## Table of band gaps for crystals that contain fluorine

For 11 crystals that contain fluorine I have put together the band gaps below. None of these numbers are measured. They come from WC calculations run in FLEUR. The structures were not relaxed with the same method. That step had been done with PBEsol beforehand. I should add that the mean atomic mass was not calculated in the runs. You get it from the formula alone.

```
crystal                    band gap (eV)  mean atomic mass (u)
LiYF4 (I4_1/a)                     8.082                 28.64
LuYF6 (P2/m)                       7.044                 47.23
RbF (rock salt)                    5.734                 52.23
Na3ClF2 (Immm)                     4.746                 23.74
Rb2IF (P4/mmm)                     3.987                 79.21
SnF2 (P2_12_12_1)                  3.139                 52.24
RbCdF3 (cubic perovskite)          3.061                 50.97
SnF2 (rutile)                      2.538                 52.24
TlF (rock salt)                    1.832                111.69
Ag5Br4F (I4/mmm)                   0.000                 87.80
LaYCF (R3m)                        0.000                 64.71
```

On the whole, the mean atomic mass goes down as the band gap goes up: where the band gap is larger, the mean atomic mass is mostly lower. Compare Rb2IF with SnF2 (rutile): the band gap is 3.987 eV for Rb2IF and 2.538 eV for SnF2 (rutile), so Rb2IF has the larger band gap. Even so, its mean atomic mass of 79.21 u is higher than the 52.24 u of SnF2 (rutile).